Calculated electronic permittivity, maximum zone-centre phonon frequency without LO shift, minimum optical phonon frequency and minimum direct gap for crystals of two elements

The table lists 11 crystals of two elements with their electronic permittivity, maximum zone-centre phonon frequency without LO shift, minimum optical phonon frequency and minimum direct gap. We calculated these values with r2SCAN+D3(BJ)-ATM, using the unnamed plane-wave code.

```
crystal  structure  electronic relative permittivity  max. phonon at Γ, no LO shift (cm⁻¹)  min. optical phonon at Γ (cm⁻¹)  minimum direct gap (eV)
V2O5          Pmmn                               5.1                                  1048                            64.35                    2.415
AlS         P6_3mc                               5.3                                   504                            16.45                    2.782
SiO2        rutile                               3.3                                   964                           230.90                    6.596
CdS       wurtzite                               5.4                                   300                            41.05                    1.661
Nb2O5         C2/m                               4.7                                   830                           124.50                    3.359
MoS2      P6_3/mmc                              11.6                                   474                            29.12                    1.740
BaC2          C2/m                               3.4                                  1905                            42.69                    2.517
GeO2         I-42d                               2.6                                   934                           153.28                    4.862
ThO2      fluorite                               4.5                                   454                           273.69                    5.003
SnO2         I-42d                               2.8                                   826                           119.52                    2.911
HfS2     CdI2 type                               7.4                                   334                           157.41                    2.232
```

- The minimum direct gap reaches its maximum of 6.596 eV for SiO2. Its minimum, 1.661 eV, belongs to CdS.
- In most cases, the crystals with a larger minimum direct gap have a lower electronic permittivity.
- ThO2 and SnO2 form an exception. ThO2 leads in minimum direct gap, with 5.003 eV against 2.911 eV. Its electronic permittivity is higher nonetheless, with 4.5 against 2.8.
- For the 6 crystals that contain oxygen, the minimum direct gap averages 4.191 eV. For the others, it averages 2.186 eV.